**Calculated values of mean nearest-neighbour distance and minimum direct gap: crystals with the rock-salt structure**

The following values of mean nearest-neighbour distance and minimum direct gap for 11 crystals with the rock-salt structure are calculated, not measured. The calculations used AM05 as implemented in Quantum ESPRESSO 7.5. No calculation is needed for the mean atomic mass, which is determined by the formula.

```
crystal  mean atomic mass (u)  mean nearest-neighbour distance (Å)  minimum direct gap (eV)
BaTe                      132                                 3.50                      1.9
PbS                       120                                 2.96                      0.3
BaSe                      108                                 3.30                      2.1
BaS                        85                                 3.19                      2.2
BaO                        77                                 2.77                      1.9
MgTe                       76                                 2.96                      2.2
SrO                        52                                 2.57                      3.3
MgSe                       52                                 2.73                      2.5
CaS                        36                                 2.83                      3.1
MgS                        28                                 2.60                      3.6
MgO                        20                                 2.11                      4.6
```

On the whole, the mean atomic mass tends to be higher where the mean nearest-neighbour distance is larger. Compare BaS and PbS: the mean nearest-neighbour distance is larger for BaS (3.19 Å as opposed to 2.96 Å), yet the mean atomic mass of BaS is lower, at 85 u against 120 u. In terms of mean nearest-neighbour distance, BaTe comes top with 3.50 Å and MgO bottom with 2.11 Å.